The table summarizes the surface energy and mean nearest-neighbour distance computed for 11 films with (100) faces that contain carbon, using the PET-OMat-S method as implemented in UPET.

| crystal | crystal structure | film | surface energy (J/m²) | mean nearest-neighbour distance (Å) |
|---|---|---|---|---|
| Nb2CN(100) | C2/m | 6.7 Å | 1.1 | 2.16 |
| NbW3C4(100) | Imm2 | 4.4 Å | 3.4 | 2.08 |
| Hf2VC3(100) | C2/m | 20.3 Å | 1.5 | 2.17 |
| YNi2B2C(100) | I4/mmm | 3.5 Å | 2.0 | 1.79 |
| Hf4CN2(100) | I4/mmm | 11.2 Å | 1.6 | 2.22 |
| Ti2BC(100) | P2_1/m | 13.1 Å | 1.6 | 2.02 |
| Si3GeC2(100) | I-4m2 | 8.2 Å | 1.2 | 1.96 |
| Ta5MoC6(100) | C2/m | 14.1 Å | 2.7 | 2.18 |
| CeNi2B2C(100) | I4/mmm | 3.6 Å | 1.9 | 1.82 |
| Si5Ge2C(100) | I-4 | 5.3 Å | 1.1 | 2.12 |
| HfTi2Nb3C6(100) | C2/m | 6.6 Å | 1.6 | 2.19 |

For the crystals considered here, surface energy and mean nearest-neighbour distance vary largely independently of each other.